Computed values of formation energy, Young's modulus, bulk modulus and mean nearest-neighbour distance for crystals that contain beryllium

The formation energy, Young's modulus, bulk modulus and mean nearest-neighbour distance of 19 crystals that contain beryllium were calculated with PET-OMat-S by means of UPET. The values are reported in the table below.

| crystal | structure | formation energy (eV/atom) | Young's modulus (GPa) | bulk modulus (GPa) | mean nearest-neighbour distance (Å) |
|---|---|---|---|---|---|
| ZnBe6Ni | R-3m | -0.09 | 153 | 130 | 2.194 |
| ZnBeS2 | P-4m2 | -0.92 | 115 | 80 | 2.194 |
| Be2Ge2AsP3 | Pm | -0.20 | 129 | 74 | 2.241 |
| Be6TeSe5 | Cm | -0.72 | 122 | 69 | 2.254 |
| Be4CdSe4S | Imm2 | -0.76 | 102 | 69 | 2.262 |
| ZnBeTeS | Cm | -0.61 | 91 | 60 | 2.278 |
| Be3Hg2Se3S2 | R3m | -0.46 | 76 | 59 | 2.284 |
| Be3Ni | Cu3Au type | -0.29 | 203 | 166 | 2.284 |
| Mg3ZnBe2Cd2S8 | P2 | -1.02 | 69 | 63 | 2.310 |
| BeCu2SnSe4 | Ama2 | -0.34 | 51 | 55 | 2.338 |
| BeCu2GeTeSe3 | P1 | -0.31 | 76 | 60 | 2.347 |
| Be2Cd5S7 | R3m | -0.64 | 47 | 58 | 2.368 |
| ZnBe2CdTe3Se | Cm | -0.47 | 70 | 49 | 2.441 |
| BeCdHgSe3 | P3m1 | -0.42 | 44 | 49 | 2.464 |
| Be4HgTe5 | I-4 | -0.31 | 75 | 51 | 2.497 |
| Mg2BeCd2HgSe6 | Pm | -0.75 | 45 | 47 | 2.501 |
| Mg3Be2CdTe6 | Cm | -0.59 | 43 | 39 | 2.612 |
| BeCd2Te3 | P3m1 | -0.35 | 42 | 39 | 2.659 |
| K4BeSb2 | R-3m | -0.36 | 12 | 13 | 3.036 |

At one end of the range lies ZnBe6Ni, with a formation energy of -0.09 eV/atom, and at the other end lies Mg3ZnBe2Cd2S8, with a formation energy of -1.02 eV/atom. No clear relation between the Young's modulus and the formation energy can be discerned in this table.